### Table of change in volume per atom and distance to the site's neighbours, point defects in crystals that contain selenium

Listed here are 12 point defects in crystals that contain selenium together with their change in volume per atom and distance to the site's neighbours, each calculated with PBEsol in VASP.

```
crystal      crystal structure                                           defect  change in volume (%)  mean distance to neighbours (Å)
ZnSe                  wurtzite                       Mg-doped, cell of 36 atoms                  0.92                           2.5411
Zn2Cd4Se3S3               P3m1                       Br-doped, cell of 36 atoms                  2.81                           2.8105
VCu3Se4                  P-43m                       Ni-doped, cell of 32 atoms                 -0.61                           2.3146
InAgSe2                  I-42d                                         12.5% Ge                 -0.58                           2.5295
TeSe                        C2                                         16.7% Br                  0.74                           3.0325
Se                        Pbam                                          12.5% I                 28.15                           3.2763
Ta2Se8I                   I422                       Cl-doped, cell of 44 atoms                 -1.13                           3.0777
PbSe                    I4/mmm  6.25% Au, +1% biaxial strain in the (001) plane                 -1.31                           2.9579
Cu3Se2                 P-42_1m                                           25% Cl                  0.95                           2.5531
Pb2SeS                  P4/mmm                                           25% As                 -0.47                           2.9878
TiWBSe                   P-6m2                        I-doped, cell of 32 atoms                  1.97                           2.8684
HgCdSe2                   P3m1                       Al-doped, cell of 32 atoms                 -0.31                           2.4557
```

Se with 12.5% I shows the largest change in volume per atom, 28.15 %, whereas PbSe with 6.25% Au shows the smallest, -1.31 %. Comparing the change in volume per atom with the distance to the site's neighbours across the table reveals no clear pattern.